We report here the lattice parameter a, maximum zone-centre phonon frequency without LO shift and minimum optical phonon frequency of 14 crystals of space group P4/nmm that contain silver, each calculated with PET-OMAD-S in UPET 0.3.1.

\begin{tabular}{lrrr}
\hline
crystal & a (Å) & max. phonon at Γ, no LO shift (cm⁻¹) & min. optical phonon at Γ (cm⁻¹) \\
\hline
LaAgPb2 & 4.6610 & 125.0 & 25.07 \\
BaAgTeF & 4.4979 & 225.7 & 33.96 \\
NaAgTe & 4.4937 & 145.1 & 27.62 \\
LiAgSb2 & 4.3305 & 213.6 & -39.38 \\
SrAgTeF & 4.2928 & 249.1 & 52.84 \\
CaAgTeF & 4.1125 & 261.9 & 54.04 \\
CuAgSe & 4.0532 & 188.2 & 46.11 \\
AlAgSi & 3.9413 & 373.1 & 30.63 \\
HfAgSi2 & 3.7529 & 315.9 & 75.22 \\
TiAgSi2 & 3.6747 & 320.0 & 52.30 \\
NbAgSi2 & 3.6498 & 336.5 & 32.89 \\
ScAg & 3.4826 & 212.5 & 110.33 \\
HfAg & 3.3985 & 164.8 & 117.89 \\
TaAg & 3.3585 & 165.8 & 116.33 \\
\hline
\end{tabular}

Across the table, lattice parameter a and minimum optical phonon frequency broadly move in opposite directions. For CaAgTeF and NbAgSi2, the trend does not hold: the lattice parameter a is 4.1125 Å for CaAgTeF and 3.6498 Å for NbAgSi2, whereas the minimum optical phonon frequency is 54.04 cm⁻¹ and 32.89 cm⁻¹, respectively, so the minimum optical phonon frequency of CaAgTeF is higher. Nor does the tendency hold for SrAgTeF and AlAgSi. Here the lattice parameter a of SrAgTeF, 4.2928 Å, is larger than the 3.9413 Å of AlAgSi, but the corresponding minimum optical phonon frequency values are 52.84 cm⁻¹ and 30.63 cm⁻¹, so the minimum optical phonon frequency of SrAgTeF is higher. The lattice parameter a hardly distinguishes LiAgSb2 (4.3305 Å) from SrAgTeF (4.2928 Å), but the minimum optical phonon frequency does, at -39.38 cm⁻¹ and 52.84 cm⁻¹. Moving down the group in the series CaAgTeF 54.04 cm⁻¹, SrAgTeF 52.84 cm⁻¹, BaAgTeF 33.96 cm⁻¹, the minimum optical phonon frequency falls at every step. Of all entries, HfAg has the highest minimum optical phonon frequency (117.89 cm⁻¹) and LiAgSb2 the lowest (-39.38 cm⁻¹). Imaginary frequencies appear in the table as negative values. Their presence shows that the structure is dynamically unstable in the form considered.